## Comparison of crystals that contain germanium by Fermi velocity and volume per atom

The 9 crystals that contain germanium in the table were treated with PBEsol in Quantum ESPRESSO, and their Fermi velocity and volume per atom are given as calculated.

| crystal | mean Fermi velocity (×10⁵ m/s) | volume per atom (Å³) |
|---|---|---|
| Mn3Ge (Cu3Au type) | 1.868 | 11.6 |
| Hf2GeSn (R3m) | 2.755 | 21.5 |
| Cr3Ge (Cmmm) | 3.147 | 12.0 |
| BaGe (Cmcm) | 3.307 | 31.7 |
| Fe2CoGe (F-43m) | 3.573 | 11.2 |
| Hf2SiGe (Pmmm) | 4.574 | 17.7 |
| MnCo2Ge (Heusler) | 5.232 | 11.3 |
| ZnGeTe2 (P4/mmm) | 6.331 | 24.0 |
| NiPdGe2 (P4mm) | 6.563 | 14.1 |

At the top of the Fermi velocity scale stands NiPdGe2 with 6.563 ×10⁵ m/s, at the bottom Mn3Ge with 1.868 ×10⁵ m/s. No consistent trend links the Fermi velocity to the volume per atom here.